Calculated with HSE06 in VASP, the minimum direct gaps of 13 crystals that contain aluminium are set out below. The structures used had previously been relaxed with PBE. The mean atomic mass requires no calculation, being determined by the formula.

| crystal | minimum direct gap (eV) | mean atomic mass (u) |
|---|---|---|
| Al2Ag2TeSe3 (C2) | 2.0 | 79.3 |
| Na4VAlO6 (F222) | 2.9 | 22.2 |
| AlGa2AsP2 (P3m1) | 2.1 | 50.5 |
| Sr2NbAlO6 (P4/mmm) | 2.4 | 39.1 |
| AlB6Sb7 (R3) | 2.4 | 67.4 |
| Al3InSb4 (P-43m) | 1.5 | 85.4 |
| Al4As3P (P-43m) | 2.1 | 45.5 |
| ScAl2N3 (P-3m1) | 3.8 | 23.5 |
| AlN (WC type) | 2.7 | 20.5 |
| AlGaPN (Pmc2_1) | 1.6 | 35.4 |
| NbAlO4 (Cmmm) | 2.9 | 30.6 |
| AlSbO4 (P3_221) | 4.5 | 35.5 |
| Al4Sb3P (Amm2) | 1.0 | 63.0 |

At 4.5 eV, the minimum direct gap of AlSbO4 is the largest in the table. The minimum direct gap of Al4Sb3P, at 1.0 eV, is the smallest. The minimum direct gaps and mean atomic masses broadly run in opposite directions: crystals with a larger minimum direct gap mostly show a lower mean atomic mass.

Compare AlB6Sb7 with AlGaPN: the minimum direct gap is 2.4 eV for AlB6Sb7 and 1.6 eV for AlGaPN, so larger for AlB6Sb7, whereas the mean atomic mass of AlB6Sb7, 67.4 u, is higher than that of AlGaPN, 35.4 u. For the 4 crystals that contain phosphorus, the minimum direct gap averages 1.7 eV. The remaining entries average 2.8 eV.